**Band gaps for crystals of three elements**

I calculated the band gaps of 12 crystals of three elements with PBE+D3(BJ), using ABINIT 10.8.3, and put the results in the table below. All geometries had been relaxed with r2SCAN before I ran these calculations. The average atomic mass is fixed by the formula, so it doesn't depend on the calculations.

| crystal | band gap (eV) | mean atomic mass (u) |
|---|---|---|
| ZnBe2F6 (C222) | 6.060 | 21.9 |
| Si3GeO8 (C2/m) | 4.009 | 23.7 |
| LiBrO3 (R3m) | 3.834 | 27.0 |
| Si3SnO8 (C2/m) | 3.459 | 27.6 |
| MgZnO2 (Cm) | 1.871 | 30.4 |
| KBrO3 (R3m) | 3.705 | 33.4 |
| SnSiO4 (Pmmm) | 1.846 | 35.1 |
| K2SnCl6 (P2_1/c) | 2.830 | 45.5 |
| CsBrO3 (R3m) | 4.123 | 52.2 |
| NaLuS2 (R-3m) | 2.271 | 65.5 |
| In2SbP (P3m1) | 0.000 | 95.6 |
| Rb5AgTe3 (P-62m) | 1.051 | 102.0 |

I get the largest band gap for ZnBe2F6, 6.060 eV, and the smallest band gap for In2SbP, 0.000 eV. I see a tendency for a larger band gap to come with a lower mean atomic mass, with a few entries that don't follow it. One case that doesn't fit is CsBrO3 compared with Si3SnO8. The band gap of CsBrO3 is 4.123 eV and that of Si3SnO8 is 3.459 eV, but the mean atomic mass of CsBrO3 (52.2 u) is higher than the 27.6 u of Si3SnO8.